# Computed density and volume per atom in crystals of space group P4/mmm

The table lists the density and volume per atom of 13 crystals of space group P4/mmm, calculated with PET-MAD-S 1.6 in UPET 0.3.1. The mean atomic mass follows from the formula alone and does not come from the calculations.

| crystal | density (g/cm³) | mean atomic mass (u) | volume per atom (Å³) |
|---|---|---|---|
| Ca3PbF8 | 4.6 | 40 | 14.4 |
| GaInS2 | 5.1 | 62 | 20.2 |
| NiRuSi4 | 5.4 | 45 | 13.9 |
| Sc3InN4 | 5.5 | 38 | 11.6 |
| LuScP2 | 5.9 | 70 | 19.9 |
| Re2MoO9 | 6.4 | 51 | 13.3 |
| W3MoO12 | 6.4 | 52 | 13.7 |
| Ba2ZrNbO6 | 6.4 | 55 | 14.3 |
| TiAlRu2 | 8.3 | 69 | 13.9 |
| AgSn | 8.7 | 113 | 21.6 |
| Ga2Pt | 11.0 | 112 | 16.8 |
| HgRu2Si | 12.3 | 108 | 14.6 |
| AgPt | 15.5 | 151 | 16.2 |

The volume per atom ranges from 11.6 Å³ for Sc3InN4 to 21.6 Å³ for AgSn. The volume per atom generally follows the mean atomic mass. A higher mean atomic mass usually comes with a larger volume per atom, though not in every case. W3MoO12 and Ca3PbF8 go against this tendency. The mean atomic mass of W3MoO12 is higher (52 u against 40 u), while its volume per atom is smaller: 13.7 Å³ against 14.4 Å³. AgSn and Ga2Pt have nearly the same mean atomic mass (113 u and 112 u) but clearly different values of the volume per atom: 21.6 Å³ and 16.8 Å³.